For 12 crystals of space group P4/mmm the table gives formation energy, density and mean nearest-neighbour distance. The numbers were calculated with SevenNet-l3i5, run in SevenNet 0.13.0. Mean atomic mass is read off the composition, so it is not a result of the runs.

| crystal | formation energy (eV/atom) | density (g/cm³) | mean nearest-neighbour distance (Å) | mean atomic mass (u) |
|---|---|---|---|---|
| CoNiSi4 | -0.4408 | 4.9 | 2.32 | 38.3 |
| Ni3RuSi8 | -0.3975 | 5.0 | 2.35 | 41.8 |
| BaSr2Sn3O9 | -2.1764 | 6.4 | 2.23 | 54.2 |
| Lu2YAlO6 | -2.3789 | 6.4 | 2.25 | 56.2 |
| Mn2CoNi | -0.0195 | 7.9 | 2.47 | 56.9 |
| Mg3Ag2P2Te | -0.3220 | 5.0 | 2.80 | 59.8 |
| BiHF2 | -1.4335 | 4.8 | 2.18 | 62.0 |
| TaInSn2O6 | -1.6963 | 7.4 | 2.17 | 62.9 |
| Ga2Cu | -0.0154 | 6.7 | 2.54 | 67.7 |
| BaSr2Pb3O9 | -1.6345 | 7.4 | 2.33 | 71.9 |
| La2In8Ir | -0.4664 | 8.2 | 3.08 | 126.2 |
| NiPt | -0.1127 | 15.7 | 2.64 | 126.9 |

As the formation energy goes up, the mean nearest-neighbour distance mostly goes up with it. Compare Mn2CoNi and La2In8Ir. The formation energy of Mn2CoNi is higher (-0.0195 eV/atom against -0.4664 eV/atom), but its mean nearest-neighbour distance is smaller (2.47 Å against 3.08 Å).

A further case that does not fit is BiHF2 against Lu2YAlO6. Here BiHF2 has the higher formation energy, -1.4335 eV/atom to -2.3789 eV/atom, but its mean nearest-neighbour distance is smaller, 2.18 Å to 2.25 Å. The formation energy spans from Lu2YAlO6, at -2.3789 eV/atom, to Ga2Cu, at -0.0154 eV/atom.